Calculated volume per atom, density, formation energy and Fermi velocity of crystals that contain copper

The table below gives the volume per atom, density, formation energy and Fermi velocity of 17 crystals that contain copper, calculated with PBE in CP2K.

| crystal | volume per atom (Å³) | density (g/cm³) | formation energy (eV/atom) | mean Fermi velocity (×10⁵ m/s) |
|---|---|---|---|---|
| AlCu2Pt (P2/m) | 13.626 | 10.64 | -0.42 | 6.56 |
| Ca2CuGe (Amm2) | 25.438 | 3.53 | -0.37 | 3.70 |
| LaCu2Si (R-3m) | 19.016 | 6.42 | -0.37 | 4.90 |
| AlNiCu (I4mm) | 12.184 | 6.78 | -0.33 | 6.30 |
| GaCuS2 (P4/mmm) | 16.187 | 5.06 | -0.32 | 6.97 |
| InCuSe2 (C2/m) | 21.056 | 6.63 | -0.29 | 4.23 |
| GaCuSe2 (P4/mmm) | 18.981 | 6.37 | -0.24 | 7.35 |
| AlCu2Au (F-43m) | 14.171 | 10.28 | -0.22 | 12.08 |
| TiAlCu2 (P4mm) | 14.050 | 5.97 | -0.20 | 3.68 |
| Cu3Pt (Cu3Au type) | 13.044 | 12.28 | -0.13 | 5.67 |
| AlCuAg (I4mm) | 14.829 | 7.41 | -0.10 | 11.06 |
| AlCuAg2 (I-4m2) | 15.645 | 8.13 | -0.04 | 10.28 |
| Al3Cu (Cu3Au type) | 15.163 | 3.96 | -0.04 | 12.43 |
| TaCu2Ru (P4/mmm) | 13.996 | 12.13 | -0.02 | 3.57 |
| MgCu3 (Cmmm) | 13.635 | 6.54 | -0.01 | 9.29 |
| Al2CuAg (Heusler) | 15.373 | 6.09 | 0.00 | 9.67 |
| Ta2CoCu (Amm2) | 14.759 | 13.62 | 0.04 | 1.87 |

In the table, Al3Cu has the highest Fermi velocity and Ta2CoCu the lowest Fermi velocity, with values of 12.43 ×10⁵ m/s and 1.87 ×10⁵ m/s respectively. There is no evident connection between the density and the Fermi velocity among these crystals. The density is 6.42 g/cm³ for LaCu2Si and 6.54 g/cm³ for MgCu3, practically the same. The Fermi velocity, by contrast, is 4.90 ×10⁵ m/s and 9.29 ×10⁵ m/s respectively.